Computed density and mean nearest-neighbour distance across crystals that contain arsenic

For 10 crystals that contain arsenic, density and mean nearest-neighbour distance were calculated with VASP 6.6.1 at the PBEsol level, and the results are collected below. Mean atomic masses were taken from the formulas, not from the calculations.

\begin{tabular}{lrrr}
\hline
crystal & density (g/cm³) & mean atomic mass (u) & mean nearest-neighbour distance (Å) \\
\hline
HfTiCuAs3 (Pmm2) & 8.58 & 86 & 2.6093 \\
ScTaAl2As2 (F222) & 7.14 & 72 & 2.6811 \\
GePbAs2 (I-42d) & 7.05 & 107 & 2.5719 \\
Sr2Zn3As2O2 (I4/mmm) & 5.93 & 61 & 2.3864 \\
Ce2BeAs2Te (P-6m2) & 5.11 & 94 & 2.5343 \\
Ga4SbAsP2 (I-4) & 4.94 & 67 & 2.4056 \\
AlGa2AsP2 (P3m1) & 3.99 & 51 & 2.3727 \\
Si2As2O (Cmc2\_1) & 3.73 & 44 & 1.9440 \\
K5Cd2As3 (I4/mmm) & 3.63 & 65 & 3.1498 \\
Al6AsN5 (Cm) & 3.54 & 26 & 1.9323 \\
\hline
\end{tabular}

As a rule, a higher mean atomic mass goes along with a higher density in this table. For GePbAs2 and HfTiCuAs3, things go the other way: GePbAs2 leads in mean atomic mass with 107 u against 86 u, but its density is lower, at 7.05 g/cm³ compared with 8.58 g/cm³. Since density is mean atomic mass divided by volume per atom, the larger volume per atom of GePbAs2 (25.30 Å³ against 16.60 Å³ for HfTiCuAs3) makes it the less dense of the two, despite its heavier atoms. Some of these crystals exist only on paper, and calculations like these do not tell whether all of them can be made.